### Distance to the site's neighbours, substitution energy and maximum atomic spin moment of point defects in crystals that contain selenium

Calculations with rVV10 in the unnamed code were carried out for 8 point defects in crystals that contain selenium, and the resulting distance to the site's neighbours, substitution energy and maximum atomic spin moment are tabulated below.

```
crystal     crystal structure                      defect  mean distance to neighbours (Å)  substitution energy (eV)  max. spin moment of an atom (μB)
SiSe2                    Ibam  Cu-doped, cell of 36 atoms                           2.3775                       2.4                             0.168
SbAsSe3                  Pnma  Si-doped, cell of 40 atoms                           2.6869                       0.8                             0.169
WMoSe3S                Pmn2_1  Fe-doped, cell of 24 atoms                           2.4928                       2.3                             2.004
TaMnTe2Se2              P-6m2  Ni-doped, cell of 24 atoms                           2.6544                      -0.1                             2.738
GeSe                     Pnma  Co-doped, cell of 32 atoms                           2.3825                       1.4                             2.167
TaWSe3S                  P3m1  Fe-doped, cell of 24 atoms                           2.4714                       2.0                             1.892
GaSe                 P6_3/mmc  Ni-doped, cell of 32 atoms                           2.3518                       1.6                             0.684
VSe2                CdI2 type  Br-doped, cell of 27 atoms                           2.7017                      -0.8                             0.745
```

The highest substitution energy in the table is found for Cu-doped SiSe2 (2.4 eV), the lowest for Br-doped VSe2 (-0.8 eV). A tendency is seen for the distance to the site's neighbours to be smaller in crystals whose substitution energy is higher. This does not hold for Fe-doped WMoSe3S and Co-doped GeSe. The substitution energy of Fe-doped WMoSe3S is higher, 2.3 eV against 1.4 eV, while its distance to the site's neighbours is larger, 2.4928 Å against 2.3825 Å.

The energies listed are for neutral defects. Atoms are taken as exchanged with the pure elements.